# Calculated values of density and volume per atom: elemental crystals

For each of the 19 elemental crystals below, the density and volume per atom were calculated with BLYP+D4, using the unnamed plane-wave code.

```
crystal        density (g/cm³)  volume per atom (Å³)
Ir (fcc)                 22.18                 14.39
Ir (hcp)                 22.04                 14.48
Re (P6_3/mmc)            20.72                 14.92
Re (hcp)                 20.71                 14.93
Au (hcp)                 18.24                 17.93
Pd (hcp)                 11.42                 15.48
Co (hcp)                  9.14                 10.71
Nb (fcc)                  8.21                 18.80
Sb (fcc)                  7.38                 27.41
Sn (bcc)                  7.08                 27.85
Sb (R-3m)                 6.51                 31.07
Zr (hcp)                  6.44                 23.51
Ga (Cmcm)                 6.32                 18.32
As (R-3m)                 5.68                 21.92
I (I4/mmm)                5.49                 38.42
Sn (diamond)              5.43                 36.32
Ge (P6_3/mmc)             5.11                 23.61
Sr (I4_1/amd)             2.78                 52.38
Mg (Fm-3m)                1.46                 27.57
```

Crystals with a higher density generally have a smaller volume per atom, though not without exception. The tendency does not hold for Sb (fcc) and Ga. Although Sb (fcc) has a higher density (7.38 g/cm³, against 6.32 g/cm³ for Ga), its volume per atom of 27.41 Å³ is larger than the 18.32 Å³ of Ga. The higher density of Sb (fcc) compared with Ga, despite its larger volume per atom, comes from its heavier atoms: the mean atomic mass is 121.8 u for Sb (fcc) and 69.7 u for Ga. As density is mean atomic mass over volume per atom, this accounts for the difference. The same departure is seen for Sn (bcc) relative to As, where Sn (bcc) has the higher density (7.08 g/cm³ against 5.68 g/cm³) and yet a volume per atom that is larger (27.85 Å³ versus 21.92 Å³). Heavier atoms on average, 118.7 u against 74.9 u, explain why Sn (bcc) is denser than As although its volume per atom is larger. Density being mean atomic mass divided by volume per atom, the mass wins out here. The density ranges from 1.46 g/cm³ for Mg to 22.18 g/cm³ for Ir (fcc).